For 15 films that contain oxygen, the mean nearest-neighbour distance and band gap were calculated with RPBE using SIESTA. The results are tabulated below.

```json
[
  {"crystal": "SiO2(100)", "crystal structure": "rutile", "film": "10.5 Å", "mean nearest-neighbour distance (Å)": 1.7619, "band gap (eV)": 4.370},
  {"crystal": "ZrHfO4(001)", "crystal structure": "–", "film": "8 Å, O at the surface", "mean nearest-neighbour distance (Å)": 2.0327, "band gap (eV)": 3.351},
  {"crystal": "ZnP2O6(001)", "crystal structure": "C2/c", "film": "4.7 Å", "mean nearest-neighbour distance (Å)": 1.5865, "band gap (eV)": 2.958},
  {"crystal": "SiGeO4(110)", "crystal structure": "I4_1md", "film": "8.6 Å", "mean nearest-neighbour distance (Å)": 1.7946, "band gap (eV)": 2.397},
  {"crystal": "GeO2(0001)", "crystal structure": "P3_221", "film": "5.8 Å", "mean nearest-neighbour distance (Å)": 1.7455, "band gap (eV)": 1.829},
  {"crystal": "Zr3Hf3Se4O8(001)", "crystal structure": "–", "film": "8 Å, Se at the surface", "mean nearest-neighbour distance (Å)": 2.2168, "band gap (eV)": 1.560},
  {"crystal": "Hf2Sn3O10(001)", "crystal structure": "–", "film": "8 Å, Hf at the surface", "mean nearest-neighbour distance (Å)": 2.0133, "band gap (eV)": 1.206},
  {"crystal": "In2O3(10-11)", "crystal structure": "R-3c", "film": "4.6 Å", "mean nearest-neighbour distance (Å)": 2.1297, "band gap (eV)": 1.022},
  {"crystal": "SnO2(001)", "crystal structure": "–", "film": "8 Å, Sn at the surface", "mean nearest-neighbour distance (Å)": 2.0405, "band gap (eV)": 0.366},
  {"crystal": "PtOsO4(010)", "crystal structure": "Cmmm", "film": "9.7 Å", "mean nearest-neighbour distance (Å)": 1.9912, "band gap (eV)": 0.000},
  {"crystal": "CuO(101)", "crystal structure": "P4_2/mmc", "film": "7.7 Å", "mean nearest-neighbour distance (Å)": 1.9106, "band gap (eV)": 0.000},
  {"crystal": "VO2(001)", "crystal structure": "P4_2/mnm", "film": "5.7 Å", "mean nearest-neighbour distance (Å)": 1.7854, "band gap (eV)": 0.000},
  {"crystal": "Ti3S2O4(110)", "crystal structure": "–", "film": "8 Å, S at the surface", "mean nearest-neighbour distance (Å)": 1.9767, "band gap (eV)": 0.000},
  {"crystal": "VMnO4(100)", "crystal structure": "Cmmm", "film": "12.6 Å", "mean nearest-neighbour distance (Å)": 1.8512, "band gap (eV)": 0.000},
  {"crystal": "Ti2O3(0001)", "crystal structure": "R-3c", "film": "9.3 Å", "mean nearest-neighbour distance (Å)": 1.9574, "band gap (eV)": 0.000}
]
```

In this set, the band gap did not follow the mean nearest-neighbour distance in any clear way.